**Calculated minimum direct gap and bulk modulus of crystals of space group R-3m**

For each of 7 crystals of space group R-3m, the table lists the minimum direct gap and bulk modulus. These are computed values, obtained with WC as implemented in SIESTA 5.4.2.

| crystal | minimum direct gap (eV) | bulk modulus (GPa) |
|---|---|---|
| CaPbF4 | 4.863 | 86 |
| Mg3ZnO4 | 3.323 | 160 |
| MgZnO2 | 2.974 | 167 |
| KYS2 | 2.850 | 47 |
| LiYS2 | 2.792 | 53 |
| BaPbF6 | 2.419 | 55 |
| LiSbSe2 | 0.549 | 46 |

The minimum direct gap ranges from 0.549 eV for LiSbSe2 to 4.863 eV for CaPbF4. On the whole, a larger minimum direct gap goes together with a higher bulk modulus in this table. Compare CaPbF4 with MgZnO2. The minimum direct gap of CaPbF4 is larger (4.863 eV against 2.974 eV), while its bulk modulus is lower (86 GPa against 167 GPa), contrary to the tendency.